The table below lists the elastic constant C44, formation energy and elastic constant C13 of 8 crystals of space group R3 that contain antimony. I calculated all values with PET-OMat-S in UPET.

```
crystal	C44 (GPa)	formation energy (eV/atom)	C13 (GPa)
Pt4Bi7Sb	26	-0.223	60.5
Ti3Nb3SnSb	45	-0.304	111.6
AlGa5Sb6	24	-0.137	19.6
Hf3Nb3SnSb	52	-0.218	108.7
AlGa5Sb3As3	25	-0.205	20.4
AlGa5Sb3P3	24	-0.202	26.5
Zr3Nb3SnSb	39	-0.266	100.1
MgTiSb2S6	17	-0.749	20.7
```

The highest elastic constant C44 in the table belongs to Hf3Nb3SnSb, at 52 GPa, and the lowest to MgTiSb2S6, at 17 GPa. On the whole, the elastic constant C44 is higher where the elastic constant C13 is higher, though not in every case. AlGa5Sb3P3 and AlGa5Sb3As3 go against this: with 26.5 GPa against 20.4 GPa, AlGa5Sb3P3 has the higher elastic constant C13, while its elastic constant C44 (24 GPa) is lower than that of AlGa5Sb3As3 (25 GPa). Going down a group does not change the elastic constant C44 in one direction here: Ti3Nb3SnSb 45 GPa, Zr3Nb3SnSb 39 GPa, Hf3Nb3SnSb 52 GPa.